# Volume per atom and density across crystals that contain arsenic

We calculated the volume per atom and density of 21 crystals that contain arsenic. The method was HSE06, and the runs were done in VASP 6.6.1. Keep in mind that the mean atomic mass is not computed. It is fixed by the formula.

| crystal | volume per atom (Å³) | mean atomic mass (u) | density (g/cm³) |
|---|---|---|---|
| Al3As2N (P3m1) | 18.3 | 40.8 | 3.7 |
| AlAs (wurtzite) | 22.9 | 51.0 | 3.7 |
| AlAs (zinc blende) | 22.9 | 51.0 | 3.7 |
| Al7InAs8 (F-43m) | 23.5 | 56.4 | 4.0 |
| GaAl3As4 (Amm2) | 22.9 | 56.3 | 4.1 |
| GaAl3As4 (Pmm2) | 22.9 | 56.3 | 4.1 |
| Al2InAs3 (Imm2) | 24.6 | 65.6 | 4.4 |
| GaAlAs2 (P-4m2) | 22.8 | 61.6 | 4.5 |
| BAs (zinc blende) | 13.6 | 42.9 | 5.2 |
| Ga2BAs3 (P3m1) | 19.7 | 62.5 | 5.3 |
| Ga3BAs4 (Amm2) | 20.4 | 65.0 | 5.3 |
| Ga3SbAs2 (Imm2) | 24.7 | 80.1 | 5.4 |
| GaAlAs2 (P4/mmm) | 18.6 | 61.6 | 5.5 |
| InAs (zinc blende) | 28.5 | 94.9 | 5.5 |
| Ga2AsP (P4/mmm) | 17.9 | 61.3 | 5.7 |
| BAs (CsCl type) | 11.9 | 42.9 | 6.0 |
| GaAs (P4/mmm) | 19.6 | 72.3 | 6.1 |
| SbAs (R3m) | 25.8 | 98.3 | 6.3 |
| GaAs (rock salt) | 18.9 | 72.3 | 6.4 |
| InAs (rock salt) | 23.1 | 94.9 | 6.8 |
| SnAs (rock salt) | 23.4 | 96.8 | 6.9 |

Now split the table. 9 crystals contain aluminium. Their mean density is 4.2 g/cm³. The others average 5.9 g/cm³. Put the mean atomic mass next to the density. Where the mean atomic mass is higher, the density is mostly higher as well. Not every pair follows this. For Al2InAs3, the mean atomic mass is 65.6 u, above the 42.9 u of BAs (CsCl type). But the density of Al2InAs3 is 4.4 g/cm³, which is lower than the 6.0 g/cm³ of BAs (CsCl type). Here Al2InAs3 loses to BAs (CsCl type) in density. Its atoms are heavier, so that cannot be it. Its atoms take more room, at 24.6 Å³ each against 11.9 Å³. Since density is mean atomic mass over volume per atom, that settles it.